Formation energy, density and minimum direct gap across a set of crystals of space group P4/mmm that contain oxygen

For this report, 8 crystals of space group P4/mmm that contain oxygen were studied. Their formation energy, density and minimum direct gap, as calculated with r2SCAN in the unnamed code, are shown in the table.

```
crystal	formation energy (eV/atom)	density (g/cm³)	minimum direct gap (eV)
Ba2ScNbO6	-3.370	6.015	1.08
CsLiNb2O6	-2.525	5.356	1.90
BaTi2PbO6	-2.962	7.144	2.28
K2TaNbO6	-2.847	5.842	2.40
BaCaTi2O6	-3.393	5.074	2.46
BaSn2PbO6	-2.004	8.146	2.64
MgZn3O4	-1.892	6.137	3.31
KLaHf2O6	-3.543	7.572	4.19
```

For this set of crystals, the density does not follow the formation energy in any obvious way. Looking at the formation energy, the two ends of the range are MgZn3O4 with -1.892 eV/atom and KLaHf2O6 with -3.543 eV/atom.

The calculations describe the crystals as they would be, but they do not show whether all of them can be made. Some exist only on paper.